Results for point defects in crystals that contain tellurium: distance to the site's neighbours and change in volume per atom

For 16 point defects in crystals that contain tellurium, the following table gives the distance to the site's neighbours and change in volume per atom as calculated with PET-OMat-S+D3(BJ) in UPET.

| crystal | crystal structure | defect | mean distance to neighbours (Å) | change in volume (%) |
|---|---|---|---|---|
| BeTe | wurtzite | 25% Bi | 2.5344 | 2.092 |
| SrLi3GaTe4 | P-43m | Zn-doped, cell of 36 atoms | 2.6577 | −0.136 |
| W4Te3Se5 | P3m1 | Bi-doped, cell of 36 atoms | 2.8535 | 1.214 |
| Ga4Te2SeS | P3m1 | 25% Hg | 2.5430 | 3.242 |
| Zn3Te2Se | Cm | 8.33% Ga | 2.6430 | 0.902 |
| W2Mo2TeSe7 | Cm | As-doped, cell of 48 atoms | 2.5726 | −0.806 |
| ZnCdTe2 | R3m | Cu-doped, −3% biaxial strain in the (0001) plane, cell of 28 atoms | 2.5502 | −0.610 |
| In4TeSeS2 | R3m | Sb-doped, cell of 32 atoms | 2.8177 | −0.729 |
| Te | P3_221 | As-doped, +1% biaxial strain in the (0001) plane, cell of 27 atoms | 2.7709 | −1.687 |
| BiSbTeSe2 | R3m | Br-doped, cell of 35 atoms | 3.0384 | 0.689 |
| Mo4TeSeS6 | P3m1 | P-doped, cell of 36 atoms | 2.4479 | −0.466 |
| MgTe | wurtzite | Ca-doped, cell of 36 atoms | 2.9931 | 1.437 |
| CdTe | zinc blende | Gd-doped, cell of 32 atoms | 2.9957 | 1.776 |
| YSiTe3 | P-31m | Sb-doped, cell of 30 atoms | 2.5420 | −0.910 |
| Mo2TeS3 | P3m1 | Sb-doped, cell of 24 atoms | 2.7823 | −0.141 |
| Bi3SbTe6 | P1 | As-doped, cell of 30 atoms | 2.8610 | −1.774 |

The change in volume per atom ranges from −1.774 % for As-doped Bi3SbTe6 to 3.242 % for Ga4Te2SeS with 25% Hg. Across the table, the distance to the site's neighbours gives no clear indication of the change in volume per atom. The distance to the site's neighbours hardly separates Ga4Te2SeS with 25% Hg (2.5430 Å) from Sb-doped YSiTe3 (2.5420 Å), yet their change in volume per atom does: 3.242 % against −0.910 %.